# Band gaps of crystals of three elements

I run PBEsol calculations in SIESTA 5.4.2 for 11 crystals of three elements, and the table shows the resulting band gaps. The structures come from an earlier relaxation with HSE06, not with the method used here. The mean atomic mass is not a calculated result. It follows from the formula alone.

```
crystal           band gap (eV)  mean atomic mass (u)
CuWO4 (P2/c)               0.00                 51.90
MgAs2P2 (P2_1/c)           0.17                 47.22
V2CuO6 (P-1)               0.53                 29.05
RhSbS (P2_13)              0.95                 85.58
Na3VTe4 (P-43m)            1.03                 78.79
CaTiO3 (I4/mcm)            2.29                 27.19
CdCN2 (R-3m)               2.35                 38.11
NbInO4 (P2/c)              3.17                 45.29
LiNbO3 (R3c)               3.53                 29.57
LiTaO3 (R3c)               3.69                 47.18
LaNbO4 (I4_1/a)            4.17                 49.30
```

The band gap is largest for LaNbO4, at 4.17 eV, and smallest for CuWO4, at 0.00 eV. Sorting by mean atomic mass does not bring the band gap into any clear order in this set. The mean band gap is 3.62 eV among the crystals that contain niobium (there are 3) and 1.38 eV among the others. The mean atomic mass hardly separates MgAs2P2 (47.22 u) from LiTaO3 (47.18 u), while the band gap does: 0.17 eV for MgAs2P2, 3.69 eV for LiTaO3.

With PBEsol, calculated band gaps are usually below the measured ones.